Change in volume per atom and substitution energy of antimony-doped crystals

This table holds calculated change in volume per atom and substitution energy for 7 antimony-doped crystals. The method is PBE+D3(BJ), the program GPAW.

```
crystal     crystal structure                      defect  change in volume (%)  substitution energy (eV)
WMoTe4                     Pm  Sb-doped, cell of 24 atoms                -1.181                      0.62
SnSeS                      Cm  Sb-doped, cell of 24 atoms                -0.723                      1.56
Te                     P3_221  Sb-doped, cell of 27 atoms                -0.502                     -0.04
HfTiSe3S                 P3m1  Sb-doped, cell of 24 atoms                 0.286                      1.81
Ga3InTeSe3               P3m1  Sb-doped, cell of 32 atoms                 0.669                      2.02
MoSeS                    P3m1  Sb-doped, cell of 36 atoms                 1.937                      4.73
Ga2CS                     R3m  Sb-doped, cell of 28 atoms                 2.784                      2.99
```

In most cases, the crystals with the larger change in volume per atom also have the higher substitution energy. Exceptions exist. For Sb-doped Te, the change in volume per atom is -0.502 % and the substitution energy -0.04 eV, for Sb-doped WMoTe4 they are -1.181 % and 0.62 eV, so the change in volume per atom of Sb-doped Te is larger while its substitution energy is lower. For the 4 crystals that contain sulfur, the mean change in volume per atom is 1.071 %. For the rest it is -0.338 %. The change in volume per atom ranges from -1.181 % for Sb-doped WMoTe4 to 2.784 % for Sb-doped Ga2CS.

Each defect is neutral, and its energy counts atoms as exchanged with the pure elements.